### Volume per atom and effective electron mass of crystals of 5 elements: calculated values

For 10 crystals of 5 elements, the volume per atom and effective electron mass were calculated with VASP at the r2SCAN level. The results are given in the table.

| crystal | structure | volume per atom (Å³) | electron mass (mₑ) |
|---|---|---|---|
| TiSi2Ge4SnO16 | Pmm2 | 9.4 | 1.36 |
| HfAl4Si2GeO14 | Cm | 10.8 | 0.52 |
| ScAl2CNO | R-3m | 11.1 | 0.94 |
| MgSiGeSnN4 | Pm | 12.7 | 0.59 |
| LuYSiGeO7 | P1 | 13.3 | 0.46 |
| La2C2BrN4Cl | Pm | 16.5 | 2.06 |
| KBaGeO3F | P-6m2 | 21.3 | 0.57 |
| Al8In2Sb4AsP5 | Cm | 25.0 | 0.37 |
| Al2Ga3In4BSb10 | C2 | 30.2 | 0.03 |
| CsRbSnI5Br | Imm2 | 44.0 | 0.26 |

The largest volume per atom in the table is found for CsRbSnI5Br (44.0 Å³), and the smallest for TiSi2Ge4SnO16 (9.4 Å³). The effective electron mass and the volume per atom are found to change in opposite directions in most cases. A departure from this tendency is seen for La2C2BrN4Cl and HfAl4Si2GeO14. Although the effective electron mass of La2C2BrN4Cl (2.06 mₑ) is larger than that of HfAl4Si2GeO14 (0.52 mₑ), its volume per atom is larger, at 16.5 Å³ against 10.8 Å³. Averaged over the 4 crystals that contain silicon, the volume per atom is 11.6 Å³. For the remaining crystals, the average is 24.7 Å³.